**Results for crystals that contain phosphorus: elastic constant C33, elastic constant C44 and maximum zone-centre phonon frequency without LO shift**

The following table contains 14 crystals that contain phosphorus. For each, the elastic constant C33, elastic constant C44 and maximum zone-centre phonon frequency without LO shift were computed with MACE-MPA-0 in MACE 0.3.16.

| crystal | structure | C33 (GPa) | C44 (GPa) | max. phonon at Γ, no LO shift (cm⁻¹) |
|---|---|---|---|---|
| InB6Sb5P2 | R3m | 46.16 | 3.8 | 572.0 |
| KNa2PS4 | I-42m | 28.32 | 9.9 | 498.2 |
| Al4GaP5 | I-4m2 | 128.67 | 60.4 | 455.6 |
| CaMgV2P4 | P4/mmm | 202.82 | 30.1 | 429.4 |
| Al4GaAs4P | R3m | 151.04 | 32.1 | 409.1 |
| Ta2P3 | P-6m2 | 363.47 | 65.0 | 396.4 |
| ZnGeAsP | P3m1 | 137.70 | 21.8 | 351.5 |
| Ga5As4P | I-4m2 | 94.96 | 48.1 | 335.4 |
| NbGaP | P-62m | 187.62 | 21.7 | 315.6 |
| CsTi2P2 | I4/mmm | 67.81 | 15.7 | 313.1 |
| ZrZn4Bi2P2 | P4/mmm | 91.45 | 16.7 | 311.8 |
| In4SbAsP2 | P-4m2 | 69.01 | 30.0 | 296.4 |
| In5As4P | I-4m2 | 72.57 | 31.9 | 296.4 |
| CaCd2SbP | P3m1 | 67.66 | 20.5 | 194.3 |

There is a general tendency for the elastic constant C44 to be higher in crystals with a higher elastic constant C33. Not every pair follows the trend, however. CaMgV2P4 has a higher elastic constant C33 than Al4GaP5, with 202.82 GPa compared with 128.67 GPa, but its elastic constant C44 of 30.1 GPa is lower than the 60.4 GPa of Al4GaP5.